### Computed density of states near the Fermi level and maximum shift of a host atom for a set of magnesium vacancies in crystals that contain magnesium

We calculate the density of states near the Fermi level and maximum shift of a host atom of 8 magnesium vacancies in crystals that contain magnesium with PBEsol, using VASP, and collect the results in the table below.

```json
[
  {"crystal": "CaMg14Mn", "crystal structure": "Amm2", "defect": "Mg vacancy (site 6 of 7), cell of 31 atoms", "DOS within 0.4 eV of the Fermi level (states/eV per atom)": 0.52, "max. shift of a host atom (Å)": 0.3},
  {"crystal": "YMg2", "crystal structure": "P6_3/mmc", "defect": "Mg vacancy (site 1 of 2), cell of 35 atoms", "DOS within 0.4 eV of the Fermi level (states/eV per atom)": 1.12, "max. shift of a host atom (Å)": 0.1},
  {"crystal": "Mg7Al", "crystal structure": "P-6m2", "defect": "Mg vacancy (site 3 of 3), cell of 47 atoms", "DOS within 0.4 eV of the Fermi level (states/eV per atom)": 0.41, "max. shift of a host atom (Å)": 0.0},
  {"crystal": "MgIn2", "crystal structure": "C2/m", "defect": "Mg vacancy, cell of 26 atoms", "DOS within 0.4 eV of the Fermi level (states/eV per atom)": 0.43, "max. shift of a host atom (Å)": 0.1},
  {"crystal": "Mg10InAs", "crystal structure": "Amm2", "defect": "Mg vacancy (site 3 of 7), cell of 35 atoms", "DOS within 0.4 eV of the Fermi level (states/eV per atom)": 0.39, "max. shift of a host atom (Å)": 0.2},
  {"crystal": "MgAuSb", "crystal structure": "I-4m2", "defect": "Mg vacancy, −2% biaxial strain in the (001) plane, cell of 23 atoms", "DOS within 0.4 eV of the Fermi level (states/eV per atom)": 0.18, "max. shift of a host atom (Å)": 0.1},
  {"crystal": "BaMg2", "crystal structure": "P6_3/mmc", "defect": "Mg vacancy (6-fold site), cell of 35 atoms", "DOS within 0.4 eV of the Fermi level (states/eV per atom)": 0.86, "max. shift of a host atom (Å)": 0.0},
  {"crystal": "MgTl", "crystal structure": "CsCl type", "defect": "Mg vacancy, cell of 31 atoms", "DOS within 0.4 eV of the Fermi level (states/eV per atom)": 0.40, "max. shift of a host atom (Å)": 0.1}
]
```

The Mg vacancy in YMg2 has the highest density of states near the Fermi level in the table, 1.12 states/eV per atom, and the Mg vacancy in MgAuSb has the lowest, 0.18 states/eV per atom. Knowing the maximum shift of a host atom of a crystal here tells you little about its density of states near the Fermi level.